Calculated formation energy and elastic constant C12 of crystals that contain ruthenium

This memo collects calculated formation energy and elastic constant C12 for 11 crystals that contain ruthenium. The calculations were run with PET-OMat-S in UPET 0.3.1.

```
crystal,structure,formation energy (eV/atom),C12 (GPa)
NiPd2RuSi2,P3m1,-0.406,283
AlNi2Ru,Heusler,-0.157,217
Co2PdRu,P4/mmm,0.243,212
NiIrRu2,P3m1,0.028,172
HfTaRu4Si4,P4/mmm,-0.529,158
Ce2Pt3Ru3B4,P6/mmm,-0.525,146
NbRu3Si2,P4/mmm,-0.514,127
PtRu7,P4/mmm,0.474,125
ZrRuC,P-62m,-0.311,117
PtRu4,I4/mmm,0.048,81
Cu2Ru2SbAs,P4mm,-0.027,76
```

The formation energy does not follow the elastic constant C12 in any clear way across this set. The elastic constant C12 of NbRu3Si2 (127 GPa) is close to that of PtRu7 (125 GPa), but the formation energy is clearly different, at -0.514 eV/atom against 0.474 eV/atom. Whether all of these crystals can be made is not something these calculations can tell. Some of them are known only on paper.